## Basal-plane product of resistivity and mean free path, basal-plane Drude plasma energy, Debye temperature and elastic constant C13 for a set of crystals that contain titanium

We calculated the basal-plane product of resistivity and mean free path, basal-plane Drude plasma energy, Debye temperature and elastic constant C13 of 16 crystals that contain titanium. The method was PBEsol, and the program was the unnamed code. The results fill the table below. Keep in mind that a calculated crystal is not always a real one. These results do not show whether each can be made, and some exist only on paper.

```
crystal   structure  basal-plane product of resistivity and mean free path (×10⁻¹⁶ Ω m²)  basal-plane Drude plasma energy (eV)  elastic Debye temperature (K)  C13 (GPa)
HfTi2C2N       I4mm                                                               12.680                                  4.92                          739.6     114.59
TiAl2Ru3      P-3m1                                                               10.217                                  4.70                          512.9     145.85
TiIr2W       P4/mmm                                                                6.892                                  6.72                          365.4     213.28
TiAl2Ru3     P4/mmm                                                                7.427                                  6.22                          505.7     152.36
TiAl2Rh      P4/mmm                                                                8.576                                  5.18                          467.9     120.66
Ti2VCN2      I4/mmm                                                                6.233                                  6.75                          945.0     124.65
TiWN           P3m1                                                               10.410                                  5.29                          513.0     191.73
TiMoGe2        P4mm                                                                8.992                                  5.86                          455.0     107.17
TiW2         I4/mmm                                                                5.389                                  7.15                          281.6     166.83
Ti2CuW       P4/mmm                                                                7.819                                  4.87                          338.8     117.26
TiWGe          I4mm                                                               20.468                                  3.06                          409.2     123.13
TiAlCuRh       P4mm                                                                9.869                                  4.35                          431.4     147.95
TiGaRu2      P4/mmm                                                               11.518                                  4.44                          445.6     170.99
TiAlCu2        P4mm                                                               10.838                                  4.44                          380.9     134.03
TiRu2Ge      P4/mmm                                                               17.808                                  3.98                          438.4     146.12
HfTi2C2N      P-3m1                                                               12.099                                  5.25                          739.5     139.40
```

There is no obvious pattern between the Debye temperature and the elastic constant C13 in these data. Split the table in two. The 3 crystals that contain carbon average 808.0 K in Debye temperature, the rest 426.6 K.